For this exercise we take 13 crystals of space group P2 and tabulate their formation energy and band gap, values that were calculated with PBEsol using GPAW.

```
crystal      formation energy (eV/atom)  band gap (eV)
Pb3SbP                             0.21          0.000
GeSn                               0.09          0.000
Zn2AsBr                           -0.34          0.352
Zn6AsP2Br3                        -0.38          0.409
AlCuMo2S8                         -0.49          0.000
HfTaMoSi6                         -0.57          0.000
HfTiTaSi6                         -0.61          0.000
TaNbSi4                           -0.62          0.000
GeCO4                             -1.26          3.836
MgTa2SiO8                         -2.82          3.300
HfTi2GeO8                         -2.83          2.825
Zr2TiSi3O12                       -2.97          4.196
MgHfTa2O8                         -3.06          3.896
```

Of all the crystals in the table, Pb3SbP has the highest formation energy, 0.21 eV/atom, and MgHfTa2O8 the lowest, -3.06 eV/atom. There is a general tendency for the band gap to be smaller in crystals whose formation energy is higher, even if not every pair follows it. Zn6AsP2Br3 and TaNbSi4 go against this tendency. Zn6AsP2Br3 has the higher formation energy (-0.38 eV/atom against -0.62 eV/atom), yet its band gap is larger: 0.409 eV against 0.000 eV. We find another departure from the pattern in Zn2AsBr and HfTiTaSi6. With -0.34 eV/atom, the formation energy of Zn2AsBr is higher than the -0.61 eV/atom of HfTiTaSi6, and yet the band gap of Zn2AsBr, 0.352 eV, is larger than that of HfTiTaSi6, 0.000 eV. Averaging the formation energy over the 5 crystals that contain oxygen gives -2.59 eV/atom, compared with -0.34 eV/atom for the rest.

As a rule, PBEsol gives band gaps that are smaller than those found by measurement.